Computed values of the minimum direct gap, formation energy and volume per atom are given for 9 crystals of space group R3m. We used PBEsol within VASP 6.6.1. The calculations do not produce the mean atomic mass. We obtain it from the formula of each crystal.

```
crystal      minimum direct gap (eV)  formation energy (eV/atom)  mean atomic mass (u)  volume per atom (Å³)
AlGaIn3N5                      0.225                      −0.347                  51.1                13.623
Cd2SnPb2Se5                    0.312                      −0.487                 115.3                25.499
LiAlTe2                        0.357                      −0.560                  72.3                29.164
Tl3SbO3                        1.586                      −0.834                 111.8                20.526
LiSbSO                         1.985                      −0.995                  44.2                15.791
BaHfN2                         2.224                      −1.072                  86.0                19.368
ScAgS2                         1.807                      −1.252                  54.2                20.056
MgZn6O7                        0.779                      −1.655                  37.8                11.847
MgCdO2                         0.695                      −1.816                  42.2                13.980
```

Crystals with a higher mean atomic mass tend to have a larger volume per atom. The trend is not strict. An exception appears for Tl3SbO3 and LiAlTe2. Their mean atomic masses are 111.8 u and 72.3 u, so the mean atomic mass of Tl3SbO3 is higher. Their volumes per atom are 20.526 Å³ and 29.164 Å³, so the volume per atom of Tl3SbO3 is smaller.